For 9 crystals of space group P4/mmm, the volume per atom and density were calculated with PBE using VASP, and the values are given below. The mean atomic mass in the table is not a result of the calculations but follows from the formula.

```
crystal  mean atomic mass (u)  volume per atom (Å³)  density (g/cm³)
SnAsTe3                 115.3                  39.8            4.812
Sn2AsSe                  97.8                  24.2            6.721
SbTeS                    93.8                  29.8            5.232
Ta2Si4B                  69.3                  16.7            6.898
Ga4As3N                  64.7                  18.3            5.859
TaAl2F                   63.5                  18.7            5.635
ZrInS3                   60.4                  26.1            3.840
ScHBr2                   51.4                  27.4            3.121
Sc2GaS                   47.9                  25.1            3.176
```

The volume per atom ranges from 16.7 Å³ for Ta2Si4B to 39.8 Å³ for SnAsTe3. A tendency is seen for the density to fall as the volume per atom rises: a larger volume per atom mostly goes with a lower density. One exception is given by SbTeS, whose volume per atom (29.8 Å³) is larger than that of Sc2GaS (25.1 Å³) while its density (5.232 g/cm³) is higher than that of Sc2GaS (3.176 g/cm³). The higher density of SbTeS compared with Sc2GaS is accounted for by its mean atomic mass of 93.8 u, against 47.9 u. As density is mean atomic mass over volume per atom, this difference in mass more than offsets the larger volume per atom of SbTeS.